The following table reports calculated minimum direct gaps for 9 crystals of space group R3, obtained with WC in SIESTA. Structural relaxation had been carried out separately with PBE before the properties were computed. The column for the mean atomic mass contains values derived from the chemical formulae, not from the calculations.

```
crystal      mean atomic mass (u)  minimum direct gap (eV)
AlIn5N6                        57                      0.2
Na2Nb2Se3O3                    52                      0.7
GaIn3O6                        51                      1.1
Zr3Ge3N8                       43                      1.2
AlBi3O6                        75                      2.5
Li2TaNbO6                      38                      3.4
Al3GaO6                        25                      4.5
LuAl3O6                        35                      5.0
ScAl3O6                        22                      5.1
```

The minimum direct gap ranges from 0.2 eV for AlIn5N6 to 5.1 eV for ScAl3O6. A higher mean atomic mass is, for most of the crystals, accompanied by a smaller minimum direct gap. This trend is not without exceptions. AlBi3O6 has a higher mean atomic mass than Na2Nb2Se3O3 (75 u against 52 u), yet its minimum direct gap is larger (2.5 eV against 0.7 eV). For the 5 crystals that contain aluminium, we obtain a mean minimum direct gap of 3.5 eV, while the rest average 1.6 eV.